## Defect formation energy and gap between filled and empty levels of point defects in crystals that contain oxygen

We calculated defect formation energy and gap between filled and empty levels for 13 point defects in crystals that contain oxygen with r2SCAN, running the unnamed code. The values follow.

```
crystal,crystal structure,defect,defect formation energy (eV),gap between filled and empty levels (eV)
SiGeO4,Cmmm,"Ge-on-Si antisite, cell of 48 atoms",3.20,3.994
K2Ge2Pb2O7,P-3,"O vacancy (2-fold site), cell of 25 atoms",3.72,3.354
NbAlO4,Pbcn,"O interstitial, cell of 49 atoms",2.67,3.019
Zn3Al2SnO8,Cm,"O vacancy (site 8 of 8), cell of 27 atoms",4.41,1.869
SrTiO3,cubic perovskite,"O interstitial, cell of 41 atoms",4.02,1.794
In2O3,R-3c,"O vacancy, cell of 39 atoms",4.21,1.385
K2O,antifluorite,"Cu interstitial, cell of 49 atoms",2.80,1.294
GeSnO4,P2/c,"Sn vacancy, cell of 23 atoms",11.67,0.217
MgZnCdO3,P3m1,"O vacancy (next to 3 Mg and 1 Zn), cell of 35 atoms",5.59,0.145
WMoO6,Pc,"W interstitial, cell of 33 atoms",-0.27,0.000
ScZn3GaO6,R3m,"Ga-on-Zn antisite (site 3 of 3), cell of 33 atoms",0.32,0.000
ScAlIn2O4,P-3m1,"In-on-Sc antisite, cell of 32 atoms",5.48,0.000
SrTa2O6,P4/mmm,"Sr interstitial, cell of 37 atoms",-2.62,0.000
```

In these data, defect formation energy does not follow gap between filled and empty levels in any clear way. The 3 crystals that contain germanium have a mean gap between filled and empty levels of 2.522 eV, the others one of 0.951 eV. Defect energies are for neutral defects, with atoms exchanged with the pure elements.